Calculations with r2SCAN in VASP were carried out for 13 crystals that contain antimony, and the resulting density and effective hole mass are collected below. The mean atomic mass follows directly from the formula of each crystal and is not a calculated result.

```
crystal,density (g/cm³),hole mass (mₑ),mean atomic mass (u)
Al2SbP (R3m),3.47,0.243,51.7
Al2Ga2Sb3P (Cmm2),4.57,0.164,73.7
Al5GaSbAs3P2 (Cm),3.69,0.315,51.1
Al2SbAs (Pmm2),4.00,0.235,62.7
Al3In2Sb5 (Imm2),4.82,0.294,91.9
Ag2SbPS6 (Cm),3.97,1.761,56.1
K2AgSbBr6 (Fm-3m),3.79,0.331,78.7
Ge2BiSbS5 (Cm),4.76,0.899,70.7
Ga4SbAs2P (P-42m),5.13,0.116,72.7
AlGa2In3Sb6 (P1),5.37,0.075,103.5
AlGaIn2Sb4 (Pmm2),5.26,0.074,101.7
AlIn3Sb2P2 (C2),4.89,0.123,84.6
GaSb3As4 (R3m),4.49,0.246,91.8
```

The effective hole mass is largest for Ag2SbPS6, with 1.761 mₑ, and smallest for AlGaIn2Sb4, with 0.074 mₑ. The effective hole mass and the density tend to move in opposite directions, a larger effective hole mass usually being accompanied by a lower density. One departure from this is found for Ge2BiSbS5 compared with Al2SbP. The effective hole mass is larger for Ge2BiSbS5 (0.899 mₑ against 0.243 mₑ), but the density is higher (4.76 g/cm³ against 3.47 g/cm³).

It should be kept in mind that some of these crystals are known only from calculations. Whether all of them can be made is not shown here.